The table lists the change in volume per atom and density of states near the Fermi level of 13 niobium-doped crystals, calculated with PBEsol in GPAW 26.7.0.

| crystal | crystal structure | defect | change in volume (%) | DOS within 0.4 eV of the Fermi level (states/eV per atom) |
|---|---|---|---|---|
| TaRu | R-3m | Nb-doped, cell of 32 atoms | −0.10 | 1.11 |
| TaCo6W | P4/mmm | Nb-doped, cell of 32 atoms | 0.35 | 0.94 |
| VC | rock salt | Nb-doped, cell of 32 atoms | 1.77 | 0.54 |
| Hf2S | P6_3/mmc | Nb-doped, cell of 24 atoms | −0.92 | 0.53 |
| TiAlCu2 | Heusler | Nb-doped, cell of 32 atoms | 0.51 | 0.50 |
| Ta3SiGe5 | C2 | Nb-doped, cell of 27 atoms | 0.01 | 0.32 |
| Ta3WC2 | P3m1 | Nb-doped, cell of 24 atoms | 0.05 | 0.32 |
| TaC | rock salt | Nb-doped, cell of 32 atoms | 0.00 | 0.31 |
| TaB2 | P6/mmm | Nb-doped, cell of 24 atoms | 0.03 | 0.31 |
| ZrGa3 | I4/mmm | Nb-doped, cell of 36 atoms | −0.98 | 0.28 |
| WSiGe | I4mm | Nb-doped, cell of 27 atoms | 0.71 | 0.23 |
| MoSiGe | I4mm | Nb-doped, cell of 27 atoms | 0.88 | 0.22 |
| SrScB4C4 | P4/m | Nb-doped, cell of 40 atoms | −1.25 | 0.11 |

Across the table, the density of states near the Fermi level spans from 0.11 states/eV per atom for Nb-doped SrScB4C4 up to 1.11 states/eV per atom for Nb-doped TaRu. The data give no clear sign that the density of states near the Fermi level depends on the change in volume per atom.